Computed values of volume per atom and density for crystals that contain phosphorus

The volume per atom and density of 10 crystals that contain phosphorus were obtained from GFN1-xTB calculations run in tblite, and the results are tabulated here. The column of mean atomic mass was derived from the formulas alone.

\begin{tabular}{lrrrr}
\hline
crystal & structure & mean atomic mass (u) & volume per atom (Å³) & density (g/cm³) \\
\hline
In5AsP3N & Cc & 75.6 & 24.61 & 5.10 \\
Ga6As3P2N & P31m & 59.9 & 21.30 & 4.67 \\
Ga3InAsP3 & Cm & 61.5 & 23.35 & 4.37 \\
Ga3In2P5 & C2 & 59.4 & 23.63 & 4.17 \\
AlGa2In3P6 & C222 & 58.1 & 23.91 & 4.03 \\
Al3Ga2As2P3 & Imm2 & 46.3 & 21.95 & 3.50 \\
Al3As2P & P3m1 & 43.6 & 21.51 & 3.37 \\
Al2InP3 & Cmc2\_1 & 43.6 & 22.95 & 3.16 \\
ScAl2GaP4 & Pm & 36.6 & 21.41 & 2.84 \\
Al2GaP3 & Cc & 36.1 & 21.75 & 2.76 \\
\hline
\end{tabular}

- Crystals with a higher mean atomic mass mostly had a higher density as well.
- Ga3InAsP3 and Ga6As3P2N went against this. With a mean atomic mass of 61.5 u, Ga3InAsP3 exceeded Ga6As3P2N, at 59.9 u, yet the density of Ga3InAsP3 was 4.37 g/cm³ and thus lower than the 4.67 g/cm³ of Ga6As3P2N.
- Compared with Ga6As3P2N, Ga3InAsP3 had heavier atoms but a larger volume per atom (23.35 Å³ against 21.30 Å³), and this made it the less dense of the two.
- Averaged over the 6 crystals that contain aluminium, the density was 3.28 g/cm³. For the rest it was 4.58 g/cm³.